The following table holds 11 crystals of space group Cmcm. For each of them the formation energy and band gap were calculated with rev-vdW-DF2, and the program used was VASP 6.6.1.

```
crystal     formation energy (eV/atom)  band gap (eV)
Sn3SO6                         -1.4570            2.5
Sb2O3                          -1.2063            1.2
AgBiSCl2                       -0.7461            1.1
YGaBN3                         -0.6516            0.6
PbS                            -0.6280            1.1
SnS                            -0.5882            0.3
Ti2TeSeC                       -0.5839            0.0
PbSe                           -0.5288            0.7
GeS                            -0.3578            0.4
Ge2SbTe2I3                     -0.2982            0.0
CoPbH3                          0.2439            0.0
```

Of all the crystals in the table, CoPbH3 has the highest formation energy, 0.2439 eV/atom, and Sn3SO6 the lowest, -1.4570 eV/atom. On the whole, the formation energy is lower where the band gap is larger, although this is a tendency and not a strict rule. PbSe and SnS go against the tendency. Although the band gap of PbSe is larger (0.7 eV versus 0.3 eV), its formation energy is higher than that of SnS (-0.5288 eV/atom versus -0.5882 eV/atom). If we take the 3 crystals that contain lead, their formation energy averages -0.3043 eV/atom. For the rest of the table the average is -0.7361 eV/atom. The series GeS -0.3578 eV/atom, SnS -0.5882 eV/atom, PbS -0.6280 eV/atom differs in one element only, taken from successive rows of one group. The formation energy falls at every step.